**Computed product of resistivity and mean free path, mean nearest-neighbour distance, phonon-limited resistivity at 300 K and electron mean free path at 300 K of crystals that contain lutetium**

Below are the product of resistivity and mean free path, mean nearest-neighbour distance, phonon-limited resistivity at 300 K and electron mean free path at 300 K of 15 crystals that contain lutetium. These were computed, not measured. We used PBEsol as run in the unnamed plane-wave code.

```
crystal,structure,resistivity × mean free path (×10⁻¹⁶ Ω m²),mean nearest-neighbour distance (Å),resistivity from phonons at 300 K (μΩ cm),electron mean free path at 300 K (nm)
LuAu2,I4/mmm,15.3,2.9280,8,20
LuCu2Si2,I4/mmm,17.0,2.4508,9,19
LuH2,fluorite,13.7,2.1469,12,12
LuIn3,Cu3Au type,10.6,3.1980,12,10
LuZrN2,R-3m,11.0,2.2930,12,9
LuAg,CsCl type,12.1,3.0350,14,9
LuAu,CsCl type,11.3,3.0124,19,6
Lu2AlSi2,Immm,15.0,2.6181,21,8
LuRh3B,Pm-3m,12.0,2.2311,22,7
LuAl2,cubic Laves,13.9,2.8688,25,7
LiLu,CsCl type,13.3,3.1009,29,5
Lu3MgO,Pm-3m,19.2,2.5155,30,7
LuNi2B2C,I4/mmm,9.8,1.8327,39,3
Lu4O,Pm-3m,10.6,2.5558,51,2
Lu2Y2O,P4/mmm,13.1,2.5729,53,3
```

Of all the crystals, LuAu2 reached the longest electron mean free path at 300 K: 20 nm. Lu4O had the shortest electron mean free path at 300 K: 2 nm. A higher phonon-limited resistivity at 300 K generally went with a shorter electron mean free path at 300 K. This was a tendency, not a strict rule. LuRh3B went against this. Its phonon-limited resistivity at 300 K was higher than that of LuAu (22 μΩ cm against 19 μΩ cm). Yet its electron mean free path at 300 K was longer: 7 nm against 6 nm. Among the crystals that contain oxygen, 3 in all, the electron mean free path at 300 K averaged 4 nm. The remaining crystals averaged 10 nm.